In the table that follows, each of 10 point defects in crystals that contain nitrogen is listed with its gap between filled and empty levels and outward shift of the neighbours, as calculated in the unnamed code with r2SCAN.

```
crystal     crystal structure                                             defect  gap between filled and empty levels (eV)  mean outward shift of neighbours (Å)
AlIn3N4                  P3m1          N vacancy (site 3 of 4), cell of 31 atoms                                     0.000                                -0.077
YScInN3                  P3m1          N vacancy (site 4 of 6), cell of 35 atoms                                     0.000                                 0.125
Al2Ga3InN6                 Cm   N-on-Al antisite (site 1 of 2), cell of 36 atoms                                     1.193                                 0.123
ScAlN2                   C2/m  Al-on-Sc antisite (site 1 of 2), cell of 24 atoms                                     1.500                                -0.069
Sc6InN7                  C2/m         Sc vacancy (site 3 of 3), cell of 41 atoms                                     0.000                                 0.151
Ga4P3N                  P-4m2                  P-on-N antisite, cell of 32 atoms                                     0.977                                 0.261
ZnN6                       C2          N vacancy (site 6 of 8), cell of 41 atoms                                     1.280                                -0.294
Al5In3N8                   Pm          N vacancy (site 2 of 8), cell of 31 atoms                                     0.000                                -0.055
AlGaInN3                   Cm         In vacancy (site 1 of 2), cell of 23 atoms                                     0.552                                 0.096
BaCuN                    C2/c          N vacancy (site 2 of 2), cell of 35 atoms                                     0.000                                -0.048
```

Compare the N vacancy in YScInN3 and the N-on-Al antisite in Al2Ga3InN6. Their outward shift of the neighbours is almost equal (0.125 Å and 0.123 Å), while the gap between filled and empty levels is 0.000 eV for the first and 1.193 eV for the second. If we compare the outward shift of the neighbours with the gap between filled and empty levels, no clear pattern emerges from these crystals. Taking the 6 crystals that contain indium as one group, we find a mean gap between filled and empty levels of 0.291 eV, and for all other crystals 0.939 eV.